# Table of maximum atomic spin moment and band gap for crystals that contain oxygen

For 7 crystals that contain oxygen I calculated the maximum atomic spin moment and band gap with MS2, running the calculations in GPAW 26.7.0. The results are in the table that follows. The crystal structures used here had already been relaxed with PBEsol. The column for mean atomic mass needs no calculation. It follows from the formula of each crystal.

| crystal | mean atomic mass (u) | max. spin moment of an atom (μB) | band gap (eV) |
|---|---|---|---|
| Li2MnSiO4 (I-42m) | 20 | 4.32 | 2.2 |
| LaFeO3 (R-3c) | 49 | 3.88 | 1.4 |
| Sr2NiTeO6 (I4/m) | 46 | 1.68 | 1.4 |
| NiO (R-3m) | 37 | 1.57 | 2.2 |
| AlNi2O4 (spinel) | 30 | 1.34 | 0.0 |
| Li3Al2NiO6 (C2/m) | 19 | 0.83 | 1.0 |
| Ga2CuO4 (spinel) | 38 | 0.65 | 0.0 |

I find the largest maximum atomic spin moment for Li2MnSiO4, 4.32 μB, and the smallest for Ga2CuO4, 0.65 μB. On the whole, the band gap is larger where the maximum atomic spin moment is larger, though not in every case. The tendency does not hold for LaFeO3 and NiO. The maximum atomic spin moment of LaFeO3 is 3.88 μB and that of NiO is 1.57 μB, but the band gap of LaFeO3, 1.4 eV, is smaller than the 2.2 eV of NiO. The mean maximum atomic spin moment is 1.35 μB for the 4 crystals that contain nickel and 2.95 μB for all other crystals here.